## Crystals that contain cadmium: band gap and formation energy

Listed below are 10 crystals that contain cadmium with their band gap and formation energy, as computed with PBE in GPAW 26.7.0.

```
crystal	structure	band gap (eV)	formation energy (eV/atom)
MgCd2Te3	I-4m2	1.1	-0.598
ZnCd4O5	I4/m	0.0	-1.030
CdPt3	Cu3Au type	0.0	-0.183
MgZn2CdSe2S2	Cmm2	1.4	-0.860
Li3Cd3Ag6Sn4	Cm	0.0	-0.135
MgCdCu2O4	Pm	0.0	-1.025
Mg2ZnCd3O6	C2/m	0.6	-1.562
Zn2Cd5HgSe8	P3m1	0.2	-0.580
MgZn2CdS4	P3m1	1.6	-0.912
CdGeN2	P2_1/c	0.7	0.135
```

The mean band gap is 0.9 eV for the 5 crystals that contain magnesium and 0.2 eV for the rest. The band gap does not vary in any consistent way with the formation energy among these crystals.

As a rule, band gaps obtained with PBE fall below the measured ones.